**Calculated values of distance to the site's neighbours and substitution energy for point defects in crystals that contain oxygen**

The table below lists the distance to the site's neighbours and substitution energy of 18 point defects in crystals that contain oxygen, as they were calculated with PET-MAD-S 1.6 in UPET 0.3.1.

| crystal | crystal structure | defect | mean distance to neighbours (Å) | substitution energy (eV) |
|---|---|---|---|---|
| LaBiI2O2 | – | Sn-doped, sheet, cell of 24 atoms | 2.4025 | 0.389 |
| Cd5HgO6 | C2/m | Ga-doped, cell of 36 atoms | 2.0749 | -1.591 |
| Li2NbBiO6 | R3 | W-doped, cell of 40 atoms | 1.9437 | -6.720 |
| AlGaCO | P3m1 | Zn-doped, cell of 36 atoms | 2.2083 | 0.575 |
| BaSnO3 | cubic perovskite | Sb-doped, cell of 40 atoms | 2.0046 | 0.414 |
| WO3 | Im-3 | Nb-doped, cell of 32 atoms | 1.9464 | -0.025 |
| CaMo2PbO8 | I-4 | V-doped, cell of 24 atoms | 1.7303 | 0.543 |
| SiGe2SnO8 | C2/m | Ga-doped, cell of 48 atoms | 1.9647 | 0.378 |
| KBe2BO3F2 | R32 | Rb-doped, cell of 36 atoms | 2.8279 | 0.006 |
| MgZn3O4 | P3m1 | Y-doped, cell of 32 atoms | 2.1228 | -0.781 |
| PtRhO4 | Cmmm | Bi-doped, cell of 24 atoms | 2.1034 | 0.118 |
| AlInCdO4 | Imma | Sb-doped, cell of 28 atoms | 2.1420 | 1.802 |
| Ba3SnO | Pm-3m | Si-doped, cell of 35 atoms | 3.8199 | 1.440 |
| MgZn4CdO6 | P3m1 | In-doped, cell of 36 atoms | 2.0795 | 0.359 |
| Al3GaO6 | Cm | Si-doped, cell of 30 atoms | 1.8317 | 2.615 |
| K2NbBiO6 | Fm-3m | Mo-doped, cell of 40 atoms | 1.9111 | 2.447 |
| In2Ag3BiO6 | C2/m | Ti-doped, cell of 36 atoms | 1.9971 | -4.077 |
| BaTiO3 | R3m | La-doped, −1.6% biaxial strain in the (0001) plane, cell of 35 atoms | 2.7513 | -1.196 |

The values of the distance to the site's neighbours were scattered without a clear pattern when set against the substitution energy. Of all the crystals listed, Si-doped Al3GaO6 had the highest substitution energy and W-doped Li2NbBiO6 the lowest. For the 4 crystals that contain bismuth, the mean substitution energy was -1.990 eV. For the rest of the table it was 0.333 eV. Each defect was neutral, and its energy was taken relative to the pure elements with which atoms were exchanged.